Each row of the table is one of 8 point defects in crystals that contain carbon, and the columns give the outward shift of the neighbours, maximum gap near the Fermi level and maximum shift of a host atom. All values come from calculations with GFN1-xTB, run in tblite 0.8.0.

\begin{tabular}{lrrrrr}
\hline
crystal & crystal structure & defect & mean outward shift of neighbours (Å) & max. gap near the Fermi level (eV) & max. shift of a host atom (Å) \\
\hline
SiC3 & R3m & C-on-Si antisite, −0.75\% biaxial strain in the (0001) plane, cell of 28 atoms & -0.2 & 2.3 & 0.214 \\
SiC & P6\_3mc & C-on-Si antisite (site 1 of 2), +4.5\% biaxial strain in the (0001) plane, cell of 32 atoms & -0.2 & 2.4 & 0.264 \\
GeSiC2 & P3m1 & Si-on-Ge antisite (site 1 of 2), −1\% biaxial strain in the (0001) plane, cell of 32 atoms & -0.1 & 2.2 & 0.079 \\
Si4SnC5 & I-4 & C-on-Si antisite, cell of 40 atoms & -0.3 & 2.0 & 0.299 \\
Si5SnC6 & C2 & C-on-Si antisite (site 1 of 3), cell of 36 atoms & -0.3 & 1.9 & 0.284 \\
GeC & – & C-on-Ge antisite, sheet, cell of 32 atoms & -0.4 & 1.7 & 0.402 \\
Si4PbC5 & R3m & Pb-on-Si antisite (site 4 of 4), cell of 30 atoms & 0.3 & 1.6 & 0.265 \\
Si7SnC8 & Pm & C-on-Si antisite (site 5 of 7), cell of 32 atoms & -0.2 & 1.9 & 0.279 \\
\hline
\end{tabular}

As a general tendency, the maximum shift of a host atom is smaller where the outward shift of the neighbours is larger. The Pb-on-Si antisite in Si4PbC5 and the C-on-Si antisite in SiC3 go against this tendency. The outward shift of the neighbours of the Pb-on-Si antisite in Si4PbC5 (0.3 Å) is larger than that of the C-on-Si antisite in SiC3 (-0.2 Å), yet its maximum shift of a host atom (0.265 Å) is larger than the maximum shift of a host atom of the C-on-Si antisite in SiC3 (0.214 Å). The Pb-on-Si antisite in Si4PbC5 has the largest outward shift of the neighbours in this set, 0.3 Å, while the C-on-Ge antisite in GeC has the smallest, -0.4 Å.